## Table of crystals of two elements with band gaps

The following table holds band gaps of 6 crystals of two elements, as computed with HSE06 in VASP. The structures come from an earlier relaxation with r2SCAN+D3(BJ), a different method from the one used here. The column of mean atomic mass comes from the chemical formula alone.

```
crystal  structure  band gap (eV)  mean atomic mass (u)
SrO         P4/nmm           4.93                  51.8
MoTe2       P2_1/m           0.00                 117.0
MoS2        P2_1/m           0.00                  53.4
WS2       P6_3/mmc           1.60                  82.7
AsS          P-3m1           0.36                  53.5
MgCl2         R-3m           7.03                  31.7
```

For the 3 entries that contain sulfur, the mean band gap comes to 0.65 eV. The other entries give 3.99 eV. The table shows the band gap mostly running against the mean atomic mass: higher mean atomic mass, smaller band gap. WS2 and MoS2 do not fit the tendency. With the higher mean atomic mass (82.7 u against 53.4 u), WS2 still has the larger band gap (1.60 eV against 0.00 eV).